This table covers 10 crystals of space group R3m. Its columns show the maximum zone-centre phonon frequency without LO shift, formation energy and mean nearest-neighbour distance. Each value is the result of a calculation with PET-OMat-S, done in UPET 0.3.1.

```
crystal      max. phonon at Γ, no LO shift (cm⁻¹)  formation energy (eV/atom)  mean nearest-neighbour distance (Å)
Ge2Sn3Pb9                                   183.3                      0.2343                                2.889
Mn2CdPdSb2                                  186.9                      0.0711                                2.707
In5Sb3As2                                   198.5                     -0.1422                                2.766
HfTiSi                                      397.5                     -0.1831                                2.517
CoNiSi2Ge2                                  327.4                     -0.2553                                2.383
Ga2In3As2P3                                 346.9                     -0.2624                                2.488
GeSnSeS                                     222.8                     -0.3194                                2.719
HfVMoC2                                     651.3                     -0.4741                                2.133
Cd2Pb3Se2S3                                 224.7                     -0.5124                                2.902
NaTiBrN                                     401.1                     -1.0317                                2.400
```

There is a clear trend. A higher maximum zone-centre phonon frequency without LO shift tends to come with a lower formation energy. A few crystals may break it. Not every crystal fits. HfTiSi has a higher maximum zone-centre phonon frequency without LO shift than GeSnSeS, 397.5 cm⁻¹ against 222.8 cm⁻¹. Yet its formation energy is higher, -0.1831 eV/atom against -0.3194 eV/atom. Ge2Sn3Pb9 has the highest formation energy in the table, at 0.2343 eV/atom. NaTiBrN has the lowest, at -1.0317 eV/atom.